In this experiment the Young's modulus, mean nearest-neighbour distance, elastic constant C12 and transverse speed of sound of 17 crystals that contain germanium were computed with MACE-MPA-0, and MACE was used for all runs. The table collects the results.

\begin{tabular}{lrrrr}
\hline
crystal & Young's modulus (GPa) & mean nearest-neighbour distance (Å) & C12 (GPa) & transverse speed of sound (km/s) \\
\hline
Ga2GeS (I-42d) & 60.59 & 2.4391 & 48.59 & 2.3 \\
SiGe3 (P-4m2) & 109.65 & 2.4299 & 31.04 & 3.1 \\
Co4SiGe3 (R3) & 232.44 & 2.3515 & 125.74 & 3.3 \\
Pt2SiGe (P4mm) & 158.85 & 2.4773 & 147.48 & 2.1 \\
Ru4Si3Ge (R3) & 266.25 & 2.4188 & 110.70 & 3.5 \\
ZrNbGe2O8 (I-4m2) & 199.51 & 1.8310 & 65.67 & 3.8 \\
BaSi3GeO9 (P-6c2) & 161.77 & 1.7344 & 69.54 & 4.0 \\
GeTe (R3m) & 38.58 & 2.8446 & 20.48 & 1.6 \\
Fe3Ge (Cu3Au type) & 167.67 & 2.5841 & 152.79 & 2.8 \\
TaWSi2Ge2 (P4mm) & 297.92 & 2.6633 & 129.16 & 3.4 \\
Ni2Si3Ge (Pn-3m) & 116.84 & 2.3960 & 112.13 & 2.8 \\
Si3Ge (R-3m) & 115.99 & 2.3810 & 50.13 & 3.9 \\
GeS (R3m) & 53.02 & 2.5584 & 32.67 & 2.2 \\
Be2GeSnSb4 (I-4) & 64.96 & 2.5381 & 46.77 & 2.2 \\
ZrGeO4 (R-3m) & 192.13 & 2.0941 & 161.78 & 3.4 \\
SrSi2Ge2 (P-3m1) & 38.40 & 2.6052 & 50.11 & 1.8 \\
GeSb7 (R3m) & 28.25 & 2.8611 & 27.71 & 1.3 \\
\hline
\end{tabular}

As a rule, where the elastic constant C12 is higher, the Young's modulus is higher too. Compare Pt2SiGe with Ru4Si3Ge: although Pt2SiGe has the higher elastic constant C12, 147.48 GPa as opposed to 110.70 GPa, its Young's modulus (158.85 GPa) is lower than that of Ru4Si3Ge (266.25 GPa). Ru4Si3Ge and Ni2Si3Ge have nearly the same elastic constant C12, 110.70 GPa and 112.13 GPa, but clearly different Young's modulus: 266.25 GPa against 116.84 GPa.